### Band gaps of crystals that contain bismuth: Calculated Values

This table covers 15 crystals that contain bismuth. Their band gaps come from WC calculations run in FLEUR. All calculations use structures previously relaxed with LDA. Of the quantities shown, the mean atomic mass is the one set by the formula alone.

```
crystal	structure	band gap (eV)	mean atomic mass (u)
BiClO	P4/nmm	2.58	87
YBiCl2O2	P4mm	2.90	67
ScAlBi2O6	R3	2.92	59
Ba2TaBiO6	Fm-3m	2.47	76
LiMgBi	half-Heusler	0.65	80
GeBiSbSe4	I-4m2	0.00	103
GeBiSbS4	I-4m2	0.00	76
GeBiSbTe4	I-4m2	0.00	131
LiPbBi	half-Heusler	0.00	141
LaScAlBiO6	R3	2.96	52
Bi2SbS3	P-3m1	0.00	106
Mg4Bi2Se	P4/mmm	0.00	85
CuBiSeO	P4/nmm	0.32	92
Bi2O3	Pn-3m	0.00	93
BiPS4	I-4	0.86	61
```

The 7 crystals that contain oxygen have a mean band gap of 2.02 eV, the others one of 0.19 eV. Crystals with a higher mean atomic mass mostly have a smaller band gap. CuBiSeO and GeBiSbS4 run against this tendency: CuBiSeO has the higher mean atomic mass (92 u against 76 u), yet its band gap is larger, 0.32 eV against 0.00 eV.